Screening crystals that contain sulfur by elastic constant C11, density and elastic constant C12

For each of 12 crystals that contain sulfur, we calculated the elastic constant C11, density and elastic constant C12 with PBE+D4, using CP2K.

| crystal | structure | C11 (GPa) | density (g/cm³) | C12 (GPa) |
|---|---|---|---|---|
| Cu2S | antifluorite | 127 | 6.346 | 104.8 |
| Zn2SeS | P-4m2 | 119 | 4.740 | 33.9 |
| ZnHgS2 | P-4m2 | 100 | 6.058 | 37.7 |
| Zn3HgSe2S2 | P3m1 | 94 | 5.634 | 49.3 |
| Al4TeSe2S | P3m1 | 93 | 3.522 | 24.2 |
| GaInS2 | P-6m2 | 93 | 4.389 | 28.5 |
| Li2S | antifluorite | 89 | 1.703 | 21.0 |
| Li4SeS | R-3m | 79 | 2.336 | 18.4 |
| La2Se2S | P-6m2 | 75 | 4.513 | 69.0 |
| CdS | zinc blende | 69 | 4.689 | 52.0 |
| In4TeSe2S | P3m1 | 62 | 5.335 | 20.3 |
| K3SbS4 | I-43m | 42 | 2.674 | 6.0 |

- The highest density in the table, 6.346 g/cm³, is found for Cu2S. At the other end, Li2S has the lowest density, 1.703 g/cm³.
- On the whole, the higher the elastic constant C12, the higher the density.
- GaInS2 goes against the trend when set beside In4TeSe2S. Its elastic constant C12 is higher, 28.5 GPa against 20.3 GPa, while its density is lower, 4.389 g/cm³ against 5.335 g/cm³.
- Mean density: 5.477 g/cm³ for the 3 crystals that contain zinc, 3.945 g/cm³ for all others.